## Results for films with (001) faces that contain copper: work function and density of states near the Fermi level

Here we report calculated work function and density of states near the Fermi level for 10 films with (001) faces that contain copper. All values come from PBEsol calculations run in VASP.

| crystal | crystal structure | film | work function (eV) | DOS within 0.2 eV of the Fermi level (states/eV per atom) |
|---|---|---|---|---|
| Mg5Zn3Cu2O10(001) | – | 11 Å, Cu at the surface | 4.786 | 0.2 |
| CuSn(001) | – | 7 Å, Sn at the surface | 3.792 | 0.3 |
| Cu3Au2(001) | C2/m | 11.1 Å | 4.770 | 0.3 |
| Mg2ZnCuO4(001) | – | 12 Å, Cu at the surface | 6.034 | 0.4 |
| Cu4Pt(001) | Immm | 6.5 Å | 4.547 | 0.4 |
| TiCuRu(001) | – | 9 Å, Ru at the surface | 4.576 | 0.8 |
| CuSe2(001) | Pa-3 | 6.1 Å | 5.248 | 0.9 |
| CoCu(001) | P2/m | 18.2 Å | 5.005 | 0.9 |
| Ni2Cu3(001) | C2/m | 5.3 Å | 4.762 | 1.1 |
| Hf2Cu(001) | I4/mmm | 16.5 Å | 4.024 | 1.4 |

Knowing the work function of a crystal in this set says little about its density of states near the Fermi level.